Calculated with PBE in the unnamed code: lattice parameter a and maximum atomic spin moment of 10 crystals of space group F-43m that contain cobalt.

\begin{tabular}{lrr}
\hline
crystal & a (Å) & max. spin moment of an atom (μB) \\
\hline
Mn2CoSi & 5.6185 & 2.529 \\
FeCoNi2 & 5.6420 & 2.722 \\
Mn2FeCo & 5.6731 & 2.583 \\
CoRe2Si & 5.9854 & 1.461 \\
Ti2CoSi & 6.0204 & 1.304 \\
FeCoPd2 & 6.0482 & 3.060 \\
CoW2Si & 6.0633 & 0.846 \\
FeCoPt2 & 6.0958 & 3.040 \\
TiNbCo4 & 6.6877 & 0.399 \\
AlCo4SiO8 & 8.2155 & 2.614 \\
\hline
\end{tabular}

3.060 μB for FeCoPd2 is the largest maximum atomic spin moment listed. The smallest is 0.399 μB, for TiNbCo4. Sorting by lattice parameter a does not bring out any clear order in maximum atomic spin moment. FeCoPd2 and CoW2Si have nearly the same lattice parameter a, 6.0482 Å and 6.0633 Å. Their maximum atomic spin moment differs clearly: 3.060 μB against 0.846 μB.